Listed below are the calculated band gap and minimum optical phonon frequency of 6 crystals that contain tellurium. The calculations were done with r2SCAN in VASP 6.6.1.

```
crystal     structure  band gap (eV)  min. optical phonon at Γ (cm⁻¹)
Ge2TeSe        P4/mmm          0.000                          -128.02
Pb3Te2Se       I4/mmm          0.735                           -48.76
SrHfSb2Te2       P4mm          0.000                            47.00
Mg2TeSe          P3m1          2.402                            51.08
KBiTe2           R-3m          1.406                            59.53
Sr2CaTe3        P-3m1          2.071                            65.35
```

In most cases, a larger band gap goes together with a higher minimum optical phonon frequency. A comparison of Pb3Te2Se with SrHfSb2Te2 runs against this tendency: Pb3Te2Se has a larger band gap (0.735 eV against 0.000 eV), and yet its minimum optical phonon frequency, -48.76 cm⁻¹, is lower than the 47.00 cm⁻¹ of SrHfSb2Te2. The frequencies below zero in the table are imaginary frequencies, written with a minus sign by convention. They tell us that the structure is not stable in the form in which it was computed.